# Computed maximum atomic spin moment and gap between filled and empty levels for a set of point defects in crystals that contain arsenic

For 8 point defects in crystals that contain arsenic, the maximum atomic spin moment and gap between filled and empty levels were calculated with r2SCAN in GPAW, and the table gathers the results.

```
crystal	crystal structure	defect	max. spin moment of an atom (μB)	gap between filled and empty levels (eV)
YAsO4	I4_1/a	Hf-doped, cell of 24 atoms	0.252	1.066
Mg4AsBr3Cl2	P-62m	Se-doped, cell of 30 atoms	0.233	1.026
Al5AsP4	I-4	Al-on-As antisite, cell of 40 atoms	0.205	0.508
Al3GaSb2As2	Pm	Sb vacancy (site 1 of 2), cell of 31 atoms	0.170	0.145
Al4As3P	Pmm2	6.25% Pb	0.091	0.000
B6AsP5	Cm	P vacancy (site 4 of 5), cell of 35 atoms	0.077	0.000
AlInAs2	R3m	As vacancy (next to 3 Al and 1 In), cell of 27 atoms	0.058	0.000
Al4SbAs2P	I-4	As vacancy (site 2 of 2), cell of 31 atoms	0.044	0.298
```

- A larger maximum atomic spin moment generally goes with a larger gap between filled and empty levels here, although individual crystals may not follow it.
- One pair that goes against it is Al4As3P with 6.25% Pb and the As vacancy in Al4SbAs2P. Although Al4As3P with 6.25% Pb has the larger maximum atomic spin moment, 0.091 μB compared with 0.044 μB, its gap between filled and empty levels of 0.000 eV is smaller than the 0.298 eV of the As vacancy in Al4SbAs2P.
- A mean gap between filled and empty levels of 0.190 eV for the 5 crystals that contain aluminium stands against 0.697 eV for all the others.